This table collects 8 crystals that contain europium. Their maximum atomic spin moments were calculated with the unnamed plane-wave code at the HSE06 level. Structure relaxation was done in an earlier step, using PBE. The mean atomic mass column needs no calculation of its own, since the formula fixes it.

```
crystal   structure  max. spin moment of an atom (μB)  mean atomic mass (u)
Sr3EuSi8        R32                              6.94                 53.29
SrEuO2       P4/mmm                              6.78                 67.89
Eu3CoO4       Pm-3m                              6.53                 72.35
Ba3EuO4       Pm-3m                              6.85                 78.49
BaEuO2       P4/mmm                              6.83                 80.32
EuO       rock salt                              6.75                 83.98
EuCdTeS         R3m                              6.87                106.01
Eu3Te2S       P-3m1                              6.93                123.86
```

Among the crystals in the table, Sr3EuSi8 has the largest maximum atomic spin moment at 6.94 μB, and Eu3CoO4 has the smallest at 6.53 μB. Knowing the maximum atomic spin moment of a crystal here tells you little about its mean atomic mass.